Calculation setup: r2SCAN+rVV10, code unnamed. The table gives minimum direct gap, effective hole mass and volume per atom for 13 crystals that contain nitrogen. Unlike the other columns, mean atomic mass follows from the formula and was not calculated.

```json
[
  {"crystal": "AgCNO (Cm)", "minimum direct gap (eV)": 2.57, "hole mass (mₑ)": 1.6, "mean atomic mass (u)": 37.47, "volume per atom (Å³)": 13.666},
  {"crystal": "Ga2BrN (P-6m2)", "minimum direct gap (eV)": 0.94, "hole mass (mₑ)": 1.3, "mean atomic mass (u)": 58.34, "volume per atom (Å³)": 21.056},
  {"crystal": "AlB2N3 (Fmm2)", "minimum direct gap (eV)": 4.17, "hole mass (mₑ)": 1.1, "mean atomic mass (u)": 15.10, "volume per atom (Å³)": 10.035},
  {"crystal": "Sr2SiN2Cl2 (C2/m)", "minimum direct gap (eV)": 3.59, "hole mass (mₑ)": 2.0, "mean atomic mass (u)": 43.18, "volume per atom (Å³)": 22.376},
  {"crystal": "HfGaN2F (P-6m2)", "minimum direct gap (eV)": 2.07, "hole mass (mₑ)": 0.3, "mean atomic mass (u)": 59.05, "volume per atom (Å³)": 12.019},
  {"crystal": "H3C4S2NO (P-1)", "minimum direct gap (eV)": 1.32, "hole mass (mₑ)": 0.8, "mean atomic mass (u)": 13.20, "volume per atom (Å³)": 12.049},
  {"crystal": "Na3V6N11 (P4bm)", "minimum direct gap (eV)": 1.39, "hole mass (mₑ)": 1.6, "mean atomic mass (u)": 26.43, "volume per atom (Å³)": 13.655},
  {"crystal": "InB2N3 (Fmm2)", "minimum direct gap (eV)": 3.48, "hole mass (mₑ)": 1.1, "mean atomic mass (u)": 29.74, "volume per atom (Å³)": 10.816},
  {"crystal": "Si3Ge3N8 (Cc)", "minimum direct gap (eV)": 4.15, "hole mass (mₑ)": 1.5, "mean atomic mass (u)": 29.59, "volume per atom (Å³)": 11.303},
  {"crystal": "AlGa2BN4 (Cm)", "minimum direct gap (eV)": 3.34, "hole mass (mₑ)": 0.6, "mean atomic mass (u)": 29.16, "volume per atom (Å³)": 9.660},
  {"crystal": "Ga2NCl (P-6m2)", "minimum direct gap (eV)": 0.71, "hole mass (mₑ)": 1.4, "mean atomic mass (u)": 47.23, "volume per atom (Å³)": 19.923},
  {"crystal": "Ge2SnN4 (Imma)", "minimum direct gap (eV)": 1.23, "hole mass (mₑ)": 0.7, "mean atomic mass (u)": 45.71, "volume per atom (Å³)": 10.932},
  {"crystal": "Sc4BN5 (C2/m)", "minimum direct gap (eV)": 1.32, "hole mass (mₑ)": 0.4, "mean atomic mass (u)": 26.07, "volume per atom (Å³)": 10.387}
]
```

There is a positive tendency between volume per atom and effective hole mass. Where the volume per atom is larger, the effective hole mass is mostly larger too. Compare HfGaN2F with AlB2N3: volume per atom 12.019 Å³ against 10.035 Å³, so HfGaN2F has the larger volume per atom. Its effective hole mass, 0.3 mₑ, is still smaller than the 1.1 mₑ of AlB2N3. The effective hole mass of Sr2SiN2Cl2 is the largest in the set (2.0 mₑ), and that of HfGaN2F is the smallest (0.3 mₑ).